For 12 crystals of space group Cm, the volume per atom and longitudinal speed of sound were calculated with SevenNet-0 in SevenNet 0.13.0. The results are given in the following table.

| crystal | volume per atom (Å³) | longitudinal speed of sound (km/s) |
|---|---|---|
| Ti3VO8 | 12.185 | 7.946 |
| Mg3Sc2Al3InO12 | 11.248 | 7.886 |
| Hf2TiVO8 | 13.523 | 6.023 |
| Si5Ge3SnC3 | 15.761 | 5.716 |
| HfSiN2O | 14.324 | 5.623 |
| TaWMo2P4 | 14.891 | 5.618 |
| ZrHf4W3C8 | 11.776 | 5.595 |
| CoNiRu | 11.955 | 5.505 |
| NaYSeS | 24.594 | 4.330 |
| Al2In3As5 | 27.012 | 4.093 |
| Ni3Sn2Bi2 | 19.797 | 3.301 |
| CuAg2SeC3S2N3 | 22.147 | 2.941 |

The data indicate that volume per atom and longitudinal speed of sound tend to move in opposite directions. A larger volume per atom is mostly accompanied by a lower longitudinal speed of sound. The tendency is not followed by Si5Ge3SnC3 and CoNiRu. Here Si5Ge3SnC3 has the larger volume per atom, 15.761 Å³ compared with 11.955 Å³, while its longitudinal speed of sound of 5.716 km/s is higher than the value of 5.505 km/s for CoNiRu. For the 4 crystals in the table that contain oxygen, the mean longitudinal speed of sound amounts to 6.870 km/s. The remaining crystals average 4.637 km/s.